**Films that contain zinc: ionisation energy, band gap and surface energy**

For each of 11 films that contain zinc, the file records the ionisation energy, band gap and surface energy as calculated with AM05 using SIESTA 5.4.2.

\begin{tabular}{lrrrrr}
\hline
crystal & crystal structure & film & ionisation energy (eV) & band gap (eV) & surface energy (J/m²) \\
\hline
SrZnNF(100) & P4/nmm & 3.7 Å & 2.99 & 1.163 & 0.850 \\
BaZn2As2(101) & I4/mmm & 11.7 Å & 4.24 & 0.432 & 0.699 \\
ZnSnSb2(110) & I-42d & 4.4 Å & 4.70 & 0.584 & 0.445 \\
Zn5TeSe2S2(100) & I-4m2 & 4.0 Å & 5.12 & 2.279 & 0.348 \\
ZnTe(11-20) & wurtzite & 8.6 Å & 5.29 & 2.344 & 0.264 \\
ZnCd2SeS2(11-20) & P3m1 & 6.2 Å & 5.68 & 2.046 & 0.446 \\
ZnHgS2(11-20) & R3m & 4.0 Å & 5.72 & 2.315 & 0.286 \\
MgZnSe2(10-10) & P6\_3mc & 7.2 Å & 5.99 & 2.002 & 0.404 \\
Zn3Cd2S5(11-20) & R3m & 7.8 Å & 6.19 & 2.436 & 0.379 \\
Ta2ZnO6(001) & P4\_2/mnm & 18.3 Å & 6.87 & 2.326 & 1.986 \\
ZnCl2(110) & I-42d & 8.3 Å & 7.53 & 3.873 & 0.252 \\
\hline
\end{tabular}

At 7.53 eV, the ionisation energy of ZnCl2(110) is the highest in the table, whereas that of SrZnNF(100), at 2.99 eV, is the lowest. As a rule, though not without exception, a larger band gap is accompanied by a higher ionisation energy in this set. The trend does not hold for ZnTe(11-20) and MgZnSe2(10-10). Although ZnTe(11-20) has the larger band gap of the two (2.344 eV versus 2.002 eV), its ionisation energy of 5.29 eV is lower than that of MgZnSe2(10-10) (5.99 eV).